### Minimum direct gap and lattice parameter a of crystals of space group P3m1 that contain sulfur

Using SIESTA with vdW-DF-C09, the minimum direct gap and lattice parameter a were calculated for 12 crystals of space group P3m1 that contain sulfur. The table below shows what came out. The mean atomic mass is given for reference. It follows from the formula and is not something the calculations produce.

| crystal | mean atomic mass (u) | minimum direct gap (eV) | a (Å) |
|---|---|---|---|
| Zr2SeS3 | 59.6 | 1.017 | 3.66 |
| Cd2SeS | 84.0 | 0.678 | 4.24 |
| Hf3PtSe5S3 | 101.8 | 1.074 | 3.68 |
| Mg2SeS | 39.9 | 2.641 | 4.14 |
| W2TeSe2S | 114.2 | 0.836 | 3.32 |
| PtSnSeS3 | 81.5 | 1.185 | 3.66 |
| W2TeS3 | 98.6 | 1.095 | 3.25 |
| Al4Te2SeS | 59.3 | 1.130 | 3.89 |
| Pt2SeS3 | 94.2 | 0.730 | 3.59 |
| ZnHgSeS | 94.3 | 0.511 | 4.03 |
| ZrSeS | 67.4 | 1.167 | 3.69 |
| MgZnSeS | 50.2 | 2.066 | 3.99 |

There is a tendency in the table: where the minimum direct gap is larger, the mean atomic mass is usually lower. It is a tendency, not a strict law, so some crystals may not follow it. Hf3PtSe5S3 does not follow this pattern. Its minimum direct gap of 1.074 eV is larger than the 0.678 eV of Cd2SeS, yet its mean atomic mass, 101.8 u, is higher than that of Cd2SeS (84.0 u). Among these crystals, the minimum direct gap is largest for Mg2SeS, where it reaches 2.641 eV. It is smallest for ZnHgSeS, at 0.511 eV.